Crystals that contain oxygen: volume per atom, density and band gap

For 13 crystals that contain oxygen I ran PBE+D3 calculations in CP2K 2026.2. The table gives the resulting volume per atom, density and band gap. Unlike the other columns, the mean atomic mass needs no calculation. The formula gives it.

| crystal | volume per atom (Å³) | density (g/cm³) | band gap (eV) | mean atomic mass (u) |
|---|---|---|---|---|
| Ba2O3 (I4_1md) | 19.6 | 5.45 | 2.86 | 65 |
| CaZnSn2O4 (I4mm) | 18.3 | 4.63 | 1.57 | 51 |
| LaCuSeO (P4/nmm) | 18.1 | 6.82 | 1.59 | 74 |
| Si3SnO8 (C2) | 14.8 | 3.10 | 3.38 | 28 |
| GaPO4 (I-4) | 14.7 | 3.10 | 4.56 | 27 |
| SrAu2O4 (I4_1/a) | 14.5 | 8.92 | 1.54 | 78 |
| RbInCu2O4 (Amm2) | 14.5 | 5.61 | 0.00 | 49 |
| Ca2PbO4 (Pbam) | 14.2 | 5.88 | 1.55 | 50 |
| GaInCu2O4 (P-3m1) | 12.7 | 6.12 | 0.18 | 47 |
| In2CdGeO6 (R3) | 12.5 | 6.79 | 0.77 | 51 |
| Li2H2SeO5 (P2_1) | 11.1 | 2.61 | 3.80 | 17 |
| LiHN2O6 (R32) | 9.5 | 2.31 | 0.00 | 13 |
| Al2SiO5 (Cmcm) | 9.4 | 3.59 | 5.63 | 20 |

The density ranges from 2.31 g/cm³ for LiHN2O6 to 8.92 g/cm³ for SrAu2O4. Where the density is higher, the mean atomic mass is mostly higher as well. Compare GaInCu2O4 and CaZnSn2O4. The density of GaInCu2O4 is higher (6.12 g/cm³ against 4.63 g/cm³), but its mean atomic mass, 47 u, is lower than that of CaZnSn2O4, 51 u. The heavier atoms of CaZnSn2O4 do not make it the denser of the two. Its volume per atom is 18.3 Å³, compared with 12.7 Å³ for GaInCu2O4, and this larger volume is what lowers its density.

Some of these crystals exist only on paper. Whether all of them can be made is not something these calculations show.